## Maximum zone-centre phonon frequency without LO shift, formation energy, density and minimum optical phonon frequency of crystals that contain sulfur

Calculated data: maximum zone-centre phonon frequency without LO shift, formation energy, density and minimum optical phonon frequency of 8 crystals that contain sulfur. Method: PET-OMAD-S. Program: UPET.

```
crystal       structure  max. phonon at Γ, no LO shift (cm⁻¹)  formation energy (eV/atom)  density (g/cm³)  min. optical phonon at Γ (cm⁻¹)
Mg2Zn3TeS4          R3m                                 383.9                       -0.87             3.74                               30
NaLiSc2S4        P4/mmm                                 387.4                       -1.66             2.90                               81
Cd2HgSeS2          Imm2                                 277.4                       -0.47             6.05                               28
Ag2SbPS4           C2/m                                 298.4                       -0.08             5.58                             -214
GePbSeS             R3m                                 201.7                       -0.38             6.87                               27
Mg2ScTaS6         Fm-3m                                 490.4                       -0.78             3.49                             -211
CuAg2PS4            I-4                                 467.8                       -0.24             4.73                               31
Ca3Nb4Pb3S16       C2/m                                 476.0                       -0.97             4.04                              -68
```

A higher density mostly goes with a lower maximum zone-centre phonon frequency without LO shift in this table. Compare CuAg2PS4 with Mg2Zn3TeS4. CuAg2PS4 has the higher density (4.73 g/cm³ against 3.74 g/cm³), but its maximum zone-centre phonon frequency without LO shift is higher (467.8 cm⁻¹ against 383.9 cm⁻¹). GePbSeS has the highest density in the table, 6.87 g/cm³. NaLiSc2S4 has the lowest density, 2.90 g/cm³.

Some frequencies below may be negative. These are imaginary frequencies, and they mean the structure is not stable in this form. Whether each crystal can be made is not shown by calculations like these. Some may exist only on paper.